What the table holds is the Young's modulus, longitudinal speed of sound and Debye temperature of 7 crystals that contain zinc, and every value comes from a PET-OMat-S calculation run in UPET 0.3.1.

```
crystal               Young's modulus (GPa)  longitudinal speed of sound (km/s)  elastic Debye temperature (K)
ZnCdCu4Pb2Te8 (Amm2)                     37                               3.107                          156.9
Mg3Zn2CdTe6 (P31m)                       39                               3.517                          187.9
MgZn3Te4 (P-43m)                         47                               3.616                          203.6
ZnCdCu2O4 (Cm)                           58                               4.815                          269.3
Th2Zn (I4/mcm)                           68                               3.059                          170.3
ZnCdW2O8 (P2)                           110                               4.837                          336.3
ZnO (zinc blende)                       112                               5.793                          397.7
```

Of all the crystals here, ZnO gives the highest Young's modulus, 112 GPa, and ZnCdCu4Pb2Te8 the lowest Young's modulus, 37 GPa. As a rough rule in this table, a higher Young's modulus goes along with a higher Debye temperature, with some exceptions. Take Th2Zn and MgZn3Te4, though. The Young's modulus of Th2Zn is higher, 68 GPa to 47 GPa, but its Debye temperature, at 170.3 K, is lower than the 203.6 K of MgZn3Te4. Averaging the Young's modulus over the 3 crystals that contain tellurium gives 41 GPa. Over the others it gives 87 GPa.